Films that contain selenium: calculated surface energy and ionisation energy

Here we give the surface energy and ionisation energy for 9 films that contain selenium. These are calculated values, obtained with PBEsol in Quantum ESPRESSO 7.5.

```
crystal,crystal structure,film,surface energy (J/m²),ionisation energy (eV)
PbSe(001),rock salt,12.3 Å,0.24,4.454
Cd4HgSe4S(11-20),R3m,4.3 Å,0.26,5.644
Sn2SeS(11-20),R-3m,8.3 Å,0.28,4.557
SnPbSeS(11-20),R3m,8.4 Å,0.30,4.487
Cd2SeS(010),Pmc2_1,21.9 Å,0.33,5.689
Mg3Hg2SeS4(11-20),R3m,8.2 Å,0.40,5.763
MgCd3Se2S2(010),Cm,8.4 Å,0.41,6.018
Mg2Zn2SeS3(11-20),P3m1,7.9 Å,0.50,6.121
Sc2SeSO(11-20),P6_3mc,7.1 Å,0.67,5.065
```

In this set, a higher surface energy generally comes with a higher ionisation energy, although the relation is not strict. The trend has exceptions. Sc2SeSO(11-20) has a higher surface energy than Mg3Hg2SeS4(11-20) (0.67 J/m² against 0.40 J/m²), yet its ionisation energy, 5.065 eV, is lower than that of Mg3Hg2SeS4(11-20), 5.763 eV. At the two ends of the ionisation energy range stand Mg2Zn2SeS3(11-20), at the top with 6.121 eV, and PbSe(001), at the bottom with 4.454 eV.